For 8 films that contain titanium, the band gap, ionisation energy and electron affinity were calculated with PBE+U using SIESTA. The results are tabulated below. The calculations used structures relaxed beforehand with PBEsol.

| crystal | crystal structure | film | band gap (eV) | ionisation energy (eV) | electron affinity (eV) |
|---|---|---|---|---|---|
| TiO2(110) | rutile | 6.5 Å | 2.78 | 7.323 | 4.54 |
| TiGeO4(010) | Cmmm | 12.9 Å | 1.70 | 7.622 | 5.92 |
| Sr2HfTiO6(100) | I4/m | 8.4 Å | 3.26 | 5.881 | 2.62 |
| HfTiO4(110) | C2/m | 10.9 Å | 3.61 | 7.122 | 3.51 |
| Ti5S2O8(001) | – | 12 Å, S at the surface | 1.24 | 6.581 | 5.34 |
| ZrTiO4(100) | Pmn2_1 | 7.8 Å | 4.12 | 7.078 | 2.95 |
| Ti5Se2O8(001) | – | 12 Å, Se at the surface | 0.75 | 6.011 | 5.26 |
| Sr2ZrTiO6(100) | I4/m | 11.2 Å | 3.22 | 5.896 | 2.67 |

The band gap was largest for ZrTiO4(100), with 4.12 eV, and smallest for Ti5Se2O8(001), with 0.75 eV. The electron affinity mostly fell as the band gap rose across the table. TiGeO4(010) (band gap 1.70 eV, electron affinity 5.92 eV) and Ti5Se2O8(001) (band gap 0.75 eV, electron affinity 5.26 eV) did not fit: the crystal with the larger band gap had the larger electron affinity. Likewise, HfTiO4(110) showed the larger band gap (3.61 eV, compared with 3.22 eV for Sr2ZrTiO6(100)), while its electron affinity was larger (3.51 eV, compared with 2.67 eV).